This entry gives maximum atomic spin moment and gap between filled and empty levels for 6 point defects in crystals that contain selenium. The values come from HISS calculations in the unnamed code. Relaxation of the structures was done earlier, with HSE06.

```
crystal      crystal structure                                       defect  max. spin moment of an atom (μB)  gap between filled and empty levels (eV)
BaSc2Se4O12                P-1                   Bi-doped, cell of 38 atoms                             0.422                                      1.72
Mg2GaCuSe4               I-42m                   Cl-doped, cell of 40 atoms                             0.283                                      0.99
MgSe               zinc blende  middle pair of Mn dopants, cell of 54 atoms                             4.598                                      3.82
Ga2TeSe2                I4_1md                   As-doped, cell of 30 atoms                             0.468                                      1.60
Ga2SeS2                 I4_1md                 Ga vacancy, cell of 39 atoms                             0.360                                      2.18
ScSiSe3                      –            Tl-doped, sheet, cell of 40 atoms                             0.180                                      1.34
```

The maximum atomic spin moment of MgSe (middle pair of Mn dopants) is 4.598 μB, the largest here. The maximum atomic spin moment of Tl-doped ScSiSe3 is 0.180 μB, the smallest here. The gap between filled and empty levels follows the maximum atomic spin moment in most cases. A larger maximum atomic spin moment tends to mean a larger gap between filled and empty levels. As-doped Ga2TeSe2 goes against this: its maximum atomic spin moment is larger than that of the Ga vacancy in Ga2SeS2 (0.468 μB against 0.360 μB), yet its gap between filled and empty levels is smaller (1.60 eV against 2.18 eV).